The Fermi velocities of 14 crystals of two elements were computed with VASP 6.6.1, using r2SCAN, and are shown in the following table. Structural relaxation was done beforehand, with PBE+D3(BJ). One column, the mean atomic mass, comes from the formula rather than from the calculations.

| crystal | mean Fermi velocity (×10⁵ m/s) | mean atomic mass (u) |
|---|---|---|
| ZrCl (R-3m) | 2.353 | 63.3 |
| NbS2 (R3m) | 2.469 | 52.3 |
| MnS (P4/nmm) | 3.232 | 43.5 |
| AuO2 (fluorite) | 3.365 | 76.3 |
| TiSe2 (CdI2 type) | 3.949 | 68.6 |
| HfTe2 (CdI2 type) | 4.690 | 144.6 |
| WGe2 (I4/mmm) | 4.773 | 109.7 |
| CuSe (P4/nmm) | 4.855 | 71.3 |
| NbTe2 (CdI2 type) | 4.896 | 116.0 |
| CuSe (NiAs type) | 5.667 | 71.3 |
| TaS2 (CdI2 type) | 5.809 | 81.7 |
| WSe3 (ReO3 type) | 5.926 | 105.2 |
| PtTe2 (CdI2 type) | 5.945 | 150.1 |
| WP2 (I4/mmm) | 7.123 | 81.9 |

- The highest Fermi velocity in the table belongs to WP2, at 7.123 ×10⁵ m/s. The lowest belongs to ZrCl, at 2.353 ×10⁵ m/s.
- On the whole, a higher mean atomic mass goes together with a higher Fermi velocity in this table.
- Compare HfTe2 with TaS2. The mean atomic mass of HfTe2 is higher (144.6 u against 81.7 u), while its Fermi velocity is lower (4.690 ×10⁵ m/s against 5.809 ×10⁵ m/s), contrary to the tendency.
- The mean Fermi velocity is 5.941 ×10⁵ m/s for the 3 crystals that contain tungsten and 4.294 ×10⁵ m/s for all others.